**Calculated density and volume per atom of crystals of space group Pm-3m**

This table presents the density and volume per atom of 16 crystals of space group Pm-3m. The values were computed with PBE using the unnamed code. The mean atomic mass given in the table is derived from the composition rather than from the calculations.

```
crystal  mean atomic mass (u)  density (g/cm³)  volume per atom (Å³)
Na                      22.99              1.0                  39.9
ScAl4                   30.58              1.7                  29.5
Be4Se                   23.00              3.1                  12.4
Sb6Se                  115.65              3.2                  59.4
AlB3P4                  22.91              3.3                  11.7
Li3TeH                  29.89              3.4                  14.7
Ti2B3                   25.63              3.5                  12.3
Ba                     137.33              3.7                  61.5
In4P                    98.05              4.8                  33.9
YSb3As4                 94.23              6.0                  26.2
Ag3WS4                  79.46              7.5                  17.7
Cu                      63.55              7.6                  13.9
Ti3Au4                 133.07             10.3                  21.4
Au                     196.97             15.8                  20.8
Os                     190.23             18.9                  16.7
Os4C                   154.59             19.6                  13.1
```

As a rule, those crystals whose density is higher also have a mean atomic mass that is higher. Not every crystal fits. Cu has a higher density than Sb6Se (7.6 g/cm³ against 3.2 g/cm³), but a lower mean atomic mass (63.55 u against 115.65 u). Sb6Se has heavier atoms than Cu yet is less dense. The larger volume per atom, 59.4 Å³ against 13.9 Å³, accounts for this. A further counterexample is provided by AlB3P4 and ScAl4. Although the density of AlB3P4 is higher (3.3 g/cm³ against 1.7 g/cm³), its mean atomic mass is lower, at 22.91 u as opposed to 30.58 u for ScAl4. The lower density of ScAl4 compared with AlB3P4, despite its heavier atoms, follows from the volume per atom, which is 29.5 Å³ for ScAl4 and 11.7 Å³ for AlB3P4. Among the crystals in the table, Os4C has the highest density, at 19.6 g/cm³, while Na has the lowest, at 1.0 g/cm³.